Crystals of space group Fm-3m, calculated volume per atom and band gap

For 6 crystals of space group Fm-3m we have calculated the volume per atom and band gap with AM05, and the runs were done in VASP. The results are tabulated below.

```
crystal	volume per atom (Å³)	band gap (eV)
Ba2TaBiO6	15.84	2.542
K2NaScF6	15.61	6.925
LiPt7	14.44	0.000
ScTaGe2O6	12.73	1.648
GaFe3	11.33	0.000
Fe3Si	10.54	0.000
```

On the whole, crystals with a larger volume per atom also have a larger band gap. The tendency is not without exceptions. It does not hold for Ba2TaBiO6 against K2NaScF6: volume per atom 15.84 Å³ against 15.61 Å³, but band gap 2.542 eV against 6.925 eV, so the band gap of Ba2TaBiO6 is smaller.